Using VASP with PBE+rVV10L, the effective electron mass, minimum direct gap and mean nearest-neighbour distance were calculated for 8 crystals of three elements, and the table below gives the values.

```
crystal,structure,electron mass (mₑ),minimum direct gap (eV),mean nearest-neighbour distance (Å)
Hf3GeO8,C2/m,0.52,2.316,1.99
Si5PbN8,F-43m,0.21,2.295,1.87
SiGeO4,F-43m,0.47,3.786,1.64
WMoTe4,P-6m2,0.45,0.940,2.73
HgPbI4,R-3m,0.50,1.553,3.15
Zr3GeO8,C2/m,0.61,2.171,2.00
Ti2N2O,Cmc2_1,0.95,2.157,1.86
Si3GeO8,C2/m,0.42,3.615,1.79
```

HgPbI4 has the largest mean nearest-neighbour distance in the table, 3.15 Å, and SiGeO4 the smallest mean nearest-neighbour distance, 1.64 Å. In most cases, a crystal with a larger minimum direct gap has a smaller mean nearest-neighbour distance. An exception to the tendency is found in Hf3GeO8 and Ti2N2O, where the minimum direct gap is larger for Hf3GeO8 (2.316 eV versus 2.157 eV) while the mean nearest-neighbour distance of Hf3GeO8 is larger (1.99 Å versus 1.86 Å).